Data set: crystals of the Cu3Au type that contain titanium and their shear modulus, volume per atom and Poisson's ratio

This exercise uses calculated data for 8 crystals of the Cu3Au type that contain titanium. The table gives shear modulus, volume per atom and Poisson's ratio, obtained with PET-OMAD-S in UPET 0.3.1.

| crystal | shear modulus (GPa) | volume per atom (Å³) | Poisson's ratio |
|---|---|---|---|
| TiRh3 | 131 | 13.69 | 0.2637 |
| TiIr3 | 182 | 14.06 | 0.2440 |
| TiZn3 | 49 | 14.31 | 0.2747 |
| TiPd3 | 97 | 14.46 | 0.2811 |
| TiAl3 | 59 | 15.39 | 0.2494 |
| Ti3Al | 45 | 16.10 | 0.3109 |
| Ti3Hg | 35 | 16.92 | 0.3665 |
| Hf3Ti | 21 | 20.34 | 0.3924 |

There is a general trend between the shear modulus and the volume per atom. It is not strict, but a higher shear modulus mostly means a smaller volume per atom. An exception to the trend: TiIr3 has a higher shear modulus than TiRh3 (182 GPa against 131 GPa), but a larger volume per atom (14.06 Å³ against 13.69 Å³). The shear modulus ranges from 21 GPa for Hf3Ti to 182 GPa for TiIr3. So TiIr3 has the highest value, and Hf3Ti has the lowest.